Below are 9 crystals of space group Cmmm with their density and lattice parameter c. I computed every value in VASP 6.6.1 at the vdW-DF-cx level.

| crystal | density (g/cm³) | c (Å) |
|---|---|---|
| Sc4AlInN6 | 5.056 | 4.461 |
| HfTiSe4 | 6.295 | 3.647 |
| AlWSe4 | 6.606 | 3.607 |
| AlWO4 | 7.606 | 2.832 |
| HfGeO4 | 7.944 | 3.052 |
| FeCo | 8.707 | 3.947 |
| MnCo | 8.786 | 3.982 |
| CoRu | 10.712 | 4.239 |
| MnW | 14.774 | 4.054 |

The lattice parameter c and the density appear unrelated in this set of crystals. I find the largest lattice parameter c for Sc4AlInN6 (4.461 Å) and the smallest lattice parameter c for AlWO4 (2.832 Å).